Calculated Young's modulus, Poisson's ratio, formation energy and longitudinal speed of sound for crystals that contain selenium

This page collects the calculated Young's modulus, Poisson's ratio, formation energy and longitudinal speed of sound of 14 crystals that contain selenium, obtained with PET-OMAD-S in UPET 0.3.1.

```json
[
  {"crystal": "Li3PSe2S2", "structure": "Fmm2", "Young's modulus (GPa)": 25.3, "Poisson's ratio": 0.364, "formation energy (eV/atom)": -0.8438, "longitudinal speed of sound (km/s)": 4.0},
  {"crystal": "Hg5Te2Se3", "structure": "R3m", "Young's modulus (GPa)": 33.3, "Poisson's ratio": 0.377, "formation energy (eV/atom)": -0.1612, "longitudinal speed of sound (km/s)": 2.8},
  {"crystal": "HgCdSe2", "structure": "P3m1", "Young's modulus (GPa)": 36.8, "Poisson's ratio": 0.379, "formation energy (eV/atom)": -0.3790, "longitudinal speed of sound (km/s)": 3.2},
  {"crystal": "Cd2SeS", "structure": "R3m", "Young's modulus (GPa)": 41.9, "Poisson's ratio": 0.373, "formation energy (eV/atom)": -0.5919, "longitudinal speed of sound (km/s)": 3.8},
  {"crystal": "Mg4ZnHgSe2S4", "structure": "Cm", "Young's modulus (GPa)": 45.2, "Poisson's ratio": 0.363, "formation energy (eV/atom)": -1.0491, "longitudinal speed of sound (km/s)": 4.5},
  {"crystal": "Zn3CdTe3Se", "structure": "R3m", "Young's modulus (GPa)": 54.6, "Poisson's ratio": 0.315, "formation energy (eV/atom)": -0.4364, "longitudinal speed of sound (km/s)": 3.7},
  {"crystal": "ZnCdSe2", "structure": "P-4m2", "Young's modulus (GPa)": 56.5, "Poisson's ratio": 0.332, "formation energy (eV/atom)": -0.6072, "longitudinal speed of sound (km/s)": 3.9},
  {"crystal": "GaAg2BSe3S", "structure": "P1", "Young's modulus (GPa)": 57.9, "Poisson's ratio": 0.345, "formation energy (eV/atom)": -0.2807, "longitudinal speed of sound (km/s)": 4.0},
  {"crystal": "Cu2HgGeTeSeS2", "structure": "Cm", "Young's modulus (GPa)": 57.9, "Poisson's ratio": 0.347, "formation energy (eV/atom)": -0.2227, "longitudinal speed of sound (km/s)": 3.8},
  {"crystal": "Li2YSbSe4", "structure": "P2/m", "Young's modulus (GPa)": 63.7, "Poisson's ratio": 0.240, "formation energy (eV/atom)": -1.1818, "longitudinal speed of sound (km/s)": 3.9},
  {"crystal": "LaGaSe3", "structure": "cubic perovskite", "Young's modulus (GPa)": 68.6, "Poisson's ratio": 0.331, "formation energy (eV/atom)": -0.8143, "longitudinal speed of sound (km/s)": 4.1},
  {"crystal": "AlGaCu2Se4", "structure": "I-4", "Young's modulus (GPa)": 71.4, "Poisson's ratio": 0.327, "formation energy (eV/atom)": -0.5246, "longitudinal speed of sound (km/s)": 4.5},
  {"crystal": "Mg5TeSe2S2", "structure": "Cm", "Young's modulus (GPa)": 102.0, "Poisson's ratio": 0.233, "formation energy (eV/atom)": -1.2276, "longitudinal speed of sound (km/s)": 5.5},
  {"crystal": "RhSe2", "structure": "Pa-3", "Young's modulus (GPa)": 130.7, "Poisson's ratio": 0.326, "formation energy (eV/atom)": -0.4659, "longitudinal speed of sound (km/s)": 4.9}
]
```

RhSe2 tops the table in Young's modulus with 130.7 GPa, while Li3PSe2S2 is at the bottom with 25.3 GPa. A higher Young's modulus tends to go with a lower Poisson's ratio. One exception is LaGaSe3 compared with Zn3CdTe3Se: a higher Young's modulus (68.6 GPa against 54.6 GPa), but a higher Poisson's ratio (0.331 against 0.315).